For 10 crystals of space group Cmce that contain oxygen, the band gaps were calculated with r2SCAN. The calculations were run in GPAW, and the results are collected in the table. The mean atomic mass is not a calculated result but follows from the formula.

```
crystal	band gap (eV)	mean atomic mass (u)
Ca2IrO4	0.000	48.05
LaSO	1.843	62.32
Cu3AgO2	0.724	55.08
V2Zn3O8	3.018	32.77
Ba4Ti3O10	2.301	50.17
Bi2TeO6	2.009	71.28
GeO	2.272	44.31
Y2WO6	0.879	50.85
Ca2RuO4	0.000	35.03
Ca2RhO4	0.000	35.29
```

Ba4Ti3O10 and Y2WO6 are almost alike in mean atomic mass (50.17 u, 50.85 u) but clearly apart in band gap (2.301 eV, 0.879 eV). In this table, mean atomic mass and band gap do not appear to be related in any clear way. Among the listed crystals, 3 contain calcium. Their mean band gap is 0.000 eV, against 1.864 eV for the others.